# Crystals that contain oxygen: calculated mean nearest-neighbour distance and density

The mean nearest-neighbour distance and density shown here for 9 crystals that contain oxygen were obtained by calculation, with PET-MAD-S 1.6 as the method and UPET as the program. The mean atomic mass in the table is taken from the formula rather than from the calculations.

```
crystal            mean nearest-neighbour distance (Å)  density (g/cm³)  mean atomic mass (u)
ZrWO4 (Pc)                                      2.0318             8.49                  56.5
MgSiO3 (C2/c)                                   1.6943             3.10                  20.1
TiSnO4 (I4_1/amd)                               1.8393             5.29                  38.4
Zn8SO7 (P3m1)                                   1.9941             5.49                  41.7
KPTeH2O3 (Cm)                                   1.5533             3.08                  31.0
Hf3TiO8 (P2/m)                                  2.0323             8.21                  59.3
CuO (P6_3/mmc)                                  1.8357             5.37                  39.8
BaSrTi2O6 (Imm2)                                2.0611             5.54                  41.7
ZrTi2Pb3O9 (Cm)                                 2.0065             7.88                  63.5
```

On the whole, crystals with a larger mean nearest-neighbour distance also have a higher density, though the pattern is not without exceptions. One exception is BaSrTi2O6 compared with ZrWO4. Although the mean nearest-neighbour distance of BaSrTi2O6 is larger, at 2.0611 Å against 2.0318 Å, its density of 5.54 g/cm³ is lower than the 8.49 g/cm³ of ZrWO4.